For 9 crystals of two elements, the refractive index, band gap and birefringence were calculated with PBE. The calculations were done in Quantum ESPRESSO 7.5. The table shows the results. The crystal structures had been relaxed with LDA before these calculations. The mean atomic mass follows from the formula alone. No calculation was needed for it.

```
crystal          long-wavelength refractive index  band gap (eV)  mean atomic mass (u)  birefringence, extraordinary less ordinary index
MgF2 (rutile)                               1.421          7.444                 20.77                                            0.0137
TiO2 (Fd-3m)                                1.781          3.435                 26.62                                            0.0000
SiO2 (P3_221)                               1.583          6.028                 20.03                                            0.0107
BN (wurtzite)                               2.141          5.150                 12.41                                            0.0373
HfO2 (P4_2/mnm)                             2.128          4.197                 70.16                                            0.1234
AlN (wurtzite)                              2.119          4.326                 20.49                                            0.0517
HfO2 (P4_2/nmc)                             2.224          4.810                 70.16                                           −0.0837
Li3N (P6_3/mmc)                             2.310          1.255                  8.71                                            0.1714
GaN (wurtzite)                              2.374          2.121                 41.87                                            0.0378
```

The refractive index ranges from 1.421 for MgF2 to 2.374 for GaN. Crystals with a larger band gap tend to have a lower refractive index. This is a general trend and not a strict rule.

One exception can be seen when BN is compared with TiO2. BN has the larger band gap, 5.150 eV against 3.435 eV. But its refractive index is higher, 2.141 against 1.781. Another case is HfO2 (P4_2/nmc) compared with HfO2 (P4_2/mnm). Here HfO2 (P4_2/nmc) has 4.810 eV for the band gap and HfO2 (P4_2/mnm) has 4.197 eV. For the refractive index, the value of HfO2 (P4_2/nmc) is 2.224 and that of HfO2 (P4_2/mnm) is 2.128. This means that HfO2 (P4_2/nmc) has the larger band gap but a higher refractive index. Of the crystals in the table, 4 contain nitrogen. Their mean refractive index is 2.236. The mean refractive index of all others is 1.827. The series BN 2.141, AlN 2.119, GaN 2.374 follows one group of the periodic table downward. The refractive index goes up and down along this series.